The following data cover 7 point defects in crystals that contain copper. For each, the table gives the distance to the site's neighbours and density of states near the Fermi level, calculated with PBE in CP2K 2026.2.

| crystal | crystal structure | defect | mean distance to neighbours (Å) | DOS within 0.4 eV of the Fermi level (states/eV per atom) |
|---|---|---|---|---|
| CuTe | – | 12.5% Cl, sheet | 2.51 | 0.34 |
| Al6Cu2Ru | Cmmm | 4.17% Pb | 2.68 | 0.44 |
| ZrCuSiAs | P4/nmm | 12.5% Ga | 2.75 | 0.20 |
| CuAgPt | P3m1 | 11.1% Au | 2.82 | 0.41 |
| CuAuSn2 | P3m1 | 11.1% Li | 2.84 | 0.35 |
| In4CuAg | I422 | 25% Mg | 2.96 | 0.40 |
| CuAg11Sn4 | Pmm2 | 12.5% Ge | 2.98 | 0.30 |

Sorting the table by the distance to the site's neighbours leaves the density of states near the Fermi level without any clear pattern. The highest density of states near the Fermi level in the table belongs to Al6Cu2Ru with 4.17% Pb (0.44 states/eV per atom). The lowest density of states near the Fermi level belongs to ZrCuSiAs with 12.5% Ga (0.20 states/eV per atom).